# Calculated density of states near the Fermi level and substitution energy for point defects in crystals that contain thallium

The following values of density of states near the Fermi level and substitution energy were obtained by calculation for 10 point defects in crystals that contain thallium. All calculations used PBEsol as implemented in VASP.

```
crystal   crystal structure                      defect  DOS within 0.4 eV of the Fermi level (states/eV per atom)  substitution energy (eV)
Zr3Tl                 Pm-3n  Bi-doped, cell of 32 atoms                                                      1.050                      -0.2
TlNi2S2              I4/mmm  Fe-doped, cell of 25 atoms                                                      0.883                      -0.3
Tl2BiSb              P4/mmm  Se-doped, cell of 32 atoms                                                      0.523                      -0.1
TlMo6Se8                R-3  Br-doped, cell of 30 atoms                                                      0.482                      -0.3
LaTl3            Cu3Au type  Hg-doped, cell of 32 atoms                                                      0.448                       0.0
Tl                      hcp  In-doped, cell of 36 atoms                                                      0.433                       0.1
BaMg2Tl             Heusler  Zn-doped, cell of 32 atoms                                                      0.412                       0.6
TlCu2Te2             I4/mmm  Mn-doped, cell of 25 atoms                                                      0.352                       0.0
Li6Tl5Cd               P3m1  Zn-doped, cell of 36 atoms                                                      0.322                       0.4
Hf2TlC             P6_3/mmc   B-doped, cell of 32 atoms                                                      0.308                       1.1
```

In general, the substitution energy is lower where the density of states near the Fermi level is higher. One departure from this concerns Bi-doped Zr3Tl and Br-doped TlMo6Se8. Although the density of states near the Fermi level of Bi-doped Zr3Tl is higher, at 1.050 states/eV per atom against 0.482 states/eV per atom, its substitution energy is higher, at -0.2 eV against -0.3 eV.